Below, basal-plane phonon-limited resistivity at 300 K and density of states near the Fermi level for 16 crystals that contain vanadium. All of it was calculated in the unnamed plane-wave code at the r2SCAN level.

\begin{tabular}{lrrr}
\hline
crystal & structure & basal-plane phonon-limited resistivity at 300 K (μΩ cm) & DOS within 0.2 eV of the Fermi level (states/eV per atom) \\
\hline
V3Al2WC2 & P3m1 & 14.93 & 0.540 \\
VS & WC type & 20.58 & 0.735 \\
Ti2Ta2VN5 & P-6m2 & 60.26 & 0.497 \\
ZrVC2 & R-3m & 72.72 & 0.435 \\
V3W & P4/mmm & 17.56 & 1.361 \\
Ta3VN2 & P3m1 & 28.14 & 0.493 \\
TaVN & P3m1 & 19.80 & 0.488 \\
V2Ga & I4/mmm & 21.25 & 0.841 \\
V2SnC & P6\_3/mmc & 20.80 & 0.682 \\
NbVN2 & P3m1 & 90.40 & 0.483 \\
VW2 & I4/mmm & 4.61 & 0.444 \\
Ta3VCN3 & P3m1 & 23.05 & 0.408 \\
Ti3VAl2N2 & P3m1 & 24.98 & 0.526 \\
V3Cu2 & I4/mmm & 30.78 & 0.700 \\
V2AlC & R-3m & 43.49 & 0.858 \\
V3Ga2WC2 & P3m1 & 15.90 & 0.540 \\
\hline
\end{tabular}

The density of states near the Fermi level spans from Ta3VCN3, at 0.408 states/eV per atom, to V3W, at 1.361 states/eV per atom. There is no clear pattern between density of states near the Fermi level and basal-plane phonon-limited resistivity at 300 K across these crystals.

The mean density of states near the Fermi level is 0.482 states/eV per atom for the 6 crystals that contain nitrogen and 0.714 states/eV per atom for all the others. With density of states near the Fermi level values of 0.497 states/eV per atom and 0.488 states/eV per atom, Ti2Ta2VN5 and TaVN are close. Their basal-plane phonon-limited resistivities at 300 K, 60.26 μΩ cm and 19.80 μΩ cm, are far apart.